Maximum gap near the Fermi level, maximum atomic spin moment and change in volume per atom of point defects in crystals that contain lithium

Here are maximum gap near the Fermi level, maximum atomic spin moment and change in volume per atom of 14 point defects in crystals that contain lithium. Every number comes from an r2SCAN+rVV10 calculation in the unnamed code.

| crystal | crystal structure | defect | max. gap near the Fermi level (eV) | max. spin moment of an atom (μB) | change in volume (%) |
|---|---|---|---|---|---|
| CsLiMoO4 | F-43m | Mg-doped, cell of 28 atoms | 4.654 | 0.1 | 2.46 |
| Li2TiF6 | P4_2/mnm | Bi-doped, cell of 36 atoms | 1.996 | 0.1 | 4.40 |
| Li3AsO4 | Pmn2_1 | Cl-doped, cell of 32 atoms | 2.669 | 0.1 | 5.82 |
| Li2O | Pnma | Cd-doped, cell of 48 atoms | 3.198 | 0.2 | 6.71 |
| BaLiP | P-62m | Ge-doped, cell of 27 atoms | 1.148 | 0.2 | 1.08 |
| LiCl | Immm | Cd-doped, +1.5% biaxial strain in the (110) plane, cell of 54 atoms | 4.176 | 0.3 | 1.58 |
| Li2GeO3 | Cmc2_1 | Al-doped, cell of 36 atoms | 3.904 | 0.4 | -0.17 |
| LiAuF6 | R-3 | Ni-doped, cell of 32 atoms | 1.773 | 0.4 | -2.63 |
| KLi4NbO5 | P-1 | Mo-doped, cell of 44 atoms | 2.578 | 0.4 | -0.22 |
| LiTaO3 | R3c | Zn-doped, cell of 40 atoms | 2.708 | 0.8 | 0.54 |
| LiNbO3 | R-3 | Ni-doped, cell of 40 atoms | 2.035 | 1.4 | -0.55 |
| LiO | P6_3/mmc | Co-doped, cell of 72 atoms | 0.794 | 1.9 | 0.26 |
| LiLa2FeO6 | R-3 | Sc-doped, cell of 40 atoms | 1.260 | 2.4 | -0.22 |
| Li2MnN2 | P-3m1 | C-doped, cell of 45 atoms | 0.598 | 2.7 | 0.69 |

There is an inverse tendency between change in volume per atom and maximum atomic spin moment. Where the change in volume per atom is larger, the maximum atomic spin moment is mostly smaller. The tendency breaks for C-doped Li2MnN2 and Ni-doped LiAuF6. Although the change in volume per atom of C-doped Li2MnN2 (0.69 %) is larger than that of Ni-doped LiAuF6 (-2.63 %), the maximum atomic spin moment of C-doped Li2MnN2 (2.7 μB) is larger than that of Ni-doped LiAuF6 (0.4 μB).